# Calculated minimum direct gaps of crystals that contain indium

Below are calculated values of minimum direct gaps for 14 crystals that contain indium. The calculations used r2SCAN in VASP. PBE+D3(BJ) was used for the preceding structure relaxation. The column of mean atomic mass comes from the formula, not from the calculations.

\begin{tabular}{lrrr}
\hline
crystal & structure & mean atomic mass (u) & minimum direct gap (eV) \\
\hline
InTe & R3m & 121.2 & 0.6 \\
GaIn3Te4 & P3m1 & 115.6 & 0.5 \\
GaInTe2 & R3m & 109.9 & 0.4 \\
In2Sb2Te3Se3 & R3m & 109.3 & 0.3 \\
Ga3InTe4 & P3m1 & 104.3 & 0.8 \\
GaInTeSe & R3m & 97.8 & 0.8 \\
GaInSe2 & P-3m1 & 85.6 & 0.8 \\
GaInSe2 & R3m & 85.6 & 0.7 \\
GaInSe2 & P-6m2 & 85.6 & 0.8 \\
NbInP2Br2 & Pm & 71.6 & 0.8 \\
VInP2Br2 & Pm & 64.6 & 0.5 \\
GaInS2 & R3m & 62.2 & 1.4 \\
InAgP2O6 & C2 & 38.1 & 2.3 \\
InB5N6 & P-62m & 21.1 & 3.7 \\
\hline
\end{tabular}

The minimum direct gap is largest for InB5N6, with 3.7 eV. It is smallest for In2Sb2Te3Se3, with 0.3 eV. Sorting by minimum direct gap roughly sorts by mean atomic mass in the opposite direction. The match is not exact. Ga3InTe4 and VInP2Br2 do not fit the tendency. The minimum direct gap is 0.8 eV for Ga3InTe4 and 0.5 eV for VInP2Br2. The mean atomic mass is 104.3 u for Ga3InTe4 and 64.6 u for VInP2Br2, so the mean atomic mass of Ga3InTe4 is higher. Along GaInS2 1.4 eV, GaInSe2 (R3m) 0.7 eV, GaInTe2 0.4 eV, only one element changes, each time to the next one down its group. The minimum direct gap drops with each step. The 6 crystals that contain tellurium have a mean minimum direct gap of 0.6 eV. The others have a mean of 1.4 eV.